# Table of mean nearest-neighbour distance, density and magnetocrystalline anisotropy energy for a set of crystals of two elements

Listed below are the mean nearest-neighbour distance, density and magnetocrystalline anisotropy energy of 13 crystals of two elements. All values are calculated, with LDA as the method and the unnamed code as the program.

```
crystal   structure  mean nearest-neighbour distance (Å)  density (g/cm³)  magnetic anisotropy, positive for an easy axis (meV/atom)
CoPt7         Fm-3m                               2.7250           20.665                                                       0.00
CrPt3    Cu3Au type                               2.7101           18.795                                                       0.00
CrPd3    Cu3Au type                               2.6822           11.296                                                       0.00
CoPt2        I4/mmm                               2.5741           18.634                                                      −0.34
MnIr         P4/mmm                               2.5703           16.764                                                       0.29
Mn3Ge      P6_3/mmc                               2.4481            8.925                                                      −0.12
Mn3Sn      P6_3/mmc                               2.4450            9.230                                                      −0.14
AlFe3         Fm-3m                               2.4147            7.450                                                       0.00
Al3Fe5         Cmmm                               2.3929            6.931                                                      −0.01
AlFe7        I4/mmm                               2.3735            8.211                                                      −0.01
MnN          I4/mmm                               1.9830            7.103                                                       0.08
Mn4N          Pm-3m                               1.9715            8.040                                                       0.00
MnB2         P6/mmm                               1.8791            5.907                                                      −0.03
```

For these crystals, mean nearest-neighbour distance and magnetocrystalline anisotropy energy appear to vary independently of each other. CoPt2 and MnIr have nearly the same mean nearest-neighbour distance (2.5741 Å and 2.5703 Å) but clearly different values of magnetocrystalline anisotropy energy (−0.34 meV/atom and 0.29 meV/atom).